### Elastic constant C44 and Debye temperature calculated for crystals of two elements

The table lists the elastic constant C44 and Debye temperature of 16 crystals of two elements, as calculated with optB86b-vdW in VASP 6.6.1.

| crystal | C44 (GPa) | elastic Debye temperature (K) |
|---|---|---|
| NiCu2 (fluorite) | 13 | 142.90 |
| ThBi (CsCl type) | 36 | 169.78 |
| Ga2Pt (antifluorite) | 25 | 180.44 |
| YBi (rock salt) | 20 | 212.33 |
| ScIn3 (Cu3Au type) | 23 | 217.24 |
| CaPd (CsCl type) | 30 | 238.26 |
| YSb (rock salt) | 23 | 267.30 |
| HfGe (rock salt) | 25 | 271.32 |
| TaGe (rock salt) | 27 | 293.88 |
| ScGa3 (Cu3Au type) | 36 | 324.67 |
| LiZn (Fd-3m) | 48 | 345.17 |
| NbIr (P4/mmm) | 142 | 366.50 |
| ZnO (wurtzite) | 35 | 388.40 |
| AlP (zinc blende) | 61 | 542.03 |
| MgO (wurtzite) | 61 | 581.00 |
| AlCo (CsCl type) | 145 | 624.79 |

Among the crystals listed, AlCo has the highest Debye temperature, at 624.79 K, and NiCu2 the lowest, at 142.90 K. The Debye temperature is mostly higher where the elastic constant C44 is higher. Against this trend, the Debye temperature of ThBi (169.78 K) is lower than that of YSb (267.30 K), even though the elastic constant C44 of ThBi (36 GPa) is higher than that of YSb (23 GPa).